### Crystals of space group I-42m that contain sulfur: density and lattice parameter a

For 8 crystals of space group I-42m that contain sulfur we calculated the density and lattice parameter a with HSE06, running the unnamed code, and the results are summarised below. The mean atomic mass follows from the formula alone and needs no calculation.

\begin{tabular}{lrrr}
\hline
crystal & density (g/cm³) & mean atomic mass (u) & a (Å) \\
\hline
Mg2InCuS4 & 3.330 & 44.40 & 5.6255 \\
SrCu2SiS4 & 3.845 & 46.38 & 6.2473 \\
Cu3SbS4 & 4.640 & 55.08 & 5.4051 \\
AlGaIn2S4 & 3.993 & 56.82 & 7.8892 \\
Cu2HgSiS4 & 5.149 & 60.50 & 5.4704 \\
CdAg2SiS4 & 4.468 & 60.56 & 5.5583 \\
ZnCu2PbS4 & 5.269 & 65.99 & 5.4991 \\
Cu2HgGeS4 & 5.437 & 66.07 & 5.5188 \\
\hline
\end{tabular}

The lattice parameter a generally runs against the density: where one is higher, the other is usually smaller. Compare Cu2HgGeS4 and Cu3SbS4: 5.437 g/cm³ against 4.640 g/cm³ for the density, but 5.5188 Å against 5.4051 Å for the lattice parameter a, so the lattice parameter a of Cu2HgGeS4 is larger despite its higher density. Of these crystals, AlGaIn2S4 has the largest lattice parameter a, at 7.8892 Å, whilst Cu3SbS4 has the smallest lattice parameter a, at 5.4051 Å.

Calculations of this kind do not show whether all of these crystals can be made, and some exist only on paper.